The formation energy, density, minimum direct gap and volume per atom of 14 crystals that contain sulfur are listed below. They were computed with VASP, using PBE.

```
crystal,structure,formation energy (eV/atom),density (g/cm³),minimum direct gap (eV),volume per atom (Å³)
CaCdSeS,Pmm2,-1.2030,3.571,1.78,30.6
TiPbSO2,Amm2,-1.7684,6.477,1.54,16.4
LiHS,Pmc2_1,-0.7790,1.389,3.52,15.9
Mg5TeSe2S2,I-4m2,-1.2228,2.943,2.04,26.6
Sr2SCl2,Ibam,-2.2285,2.722,3.19,33.9
Zr3HfS8,Amm2,-1.3235,4.732,0.95,20.7
MgCd4S5,R3m,-0.7880,4.124,1.30,25.5
Sr2SBr2,Ibam,-2.0801,3.330,3.11,36.6
BeCd2SeS2,Imm2,-0.6476,4.573,1.20,22.8
Ti2Pt2SeS7,Cm,-0.7665,5.428,0.69,20.1
MgCd2SnS4,Pmm2,-0.6788,3.524,1.74,29.2
Ge6Te3Se2S,C2,-0.1341,5.441,0.25,25.6
Zn2Hg2PbS5,Imm2,-0.4148,5.899,1.37,25.3
AlInS3,R3c,-0.7413,3.968,1.50,19.9
```

Of all crystals in the table, LiHS has the largest minimum direct gap, at 3.52 eV. The smallest minimum direct gap belongs to Ge6Te3Se2S, at 0.25 eV. The table shows an inverse link. A higher density mostly comes with a smaller minimum direct gap. TiPbSO2 does not fit the pattern when set beside Zr3HfS8. Its density is higher (6.477 g/cm³ against 4.732 g/cm³). Its minimum direct gap is larger (1.54 eV against 0.95 eV). If only the 5 crystals that contain selenium are counted, the mean minimum direct gap is 1.19 eV. The other crystals give a mean of 2.02 eV.

Volumes from PBE are usually slightly too large. So the densities come out slightly too low.